Point defects in crystals that contain oxygen: maximum gap near the Fermi level, maximum atomic spin moment and change in volume per atom

Below are 9 point defects in crystals that contain oxygen with their maximum gap near the Fermi level, maximum atomic spin moment and change in volume per atom. All values are calculated: PBEsol, run in VASP.

| crystal | crystal structure | defect | max. gap near the Fermi level (eV) | max. spin moment of an atom (μB) | change in volume (%) |
|---|---|---|---|---|---|
| FeBO3 | R-3c | Mn-doped, cell of 40 atoms | 0.3 | 3.82 | -0.570 |
| LaAlO3 | Imma | 25% Ce | 3.4 | 0.98 | -0.360 |
| Sc2FeBiO6 | R3 | Co-doped, cell of 40 atoms | 0.6 | 3.93 | -0.279 |
| MgFe2SnO6 | R3 | Na-doped, cell of 40 atoms | 0.4 | 3.66 | 0.383 |
| MgZnO2 | P3m1 | Mn-doped, +3% biaxial strain in the (0001) plane, cell of 36 atoms | 0.7 | 4.31 | 0.389 |
| RbTaO3 | C2/m | 8.33% N | 2.3 | 0.47 | 0.966 |
| Zn2SiO4 | I-42d | Ga-doped, cell of 28 atoms | 2.4 | 0.10 | 2.189 |
| Si2N2O | Cmc2_1 | F-doped, cell of 30 atoms | 3.8 | 0.14 | 2.326 |
| NaNO3 | R-3c | 25% Ge | 2.6 | 0.28 | 4.250 |

Of all entries, NaNO3 with 25% Ge has the largest change in volume per atom (4.250 %) and Mn-doped FeBO3 the smallest (-0.570 %). A larger maximum atomic spin moment tends to go with a smaller change in volume per atom, though not in every case. One exception: Mn-doped MgZnO2 has a larger maximum atomic spin moment than LaAlO3 with 25% Ce, 4.31 μB against 0.98 μB, but its change in volume per atom is larger, 0.389 % against -0.360 %. Averaged over the 3 crystals that contain iron, the change in volume per atom is -0.155 %. For the others it is 1.627 %.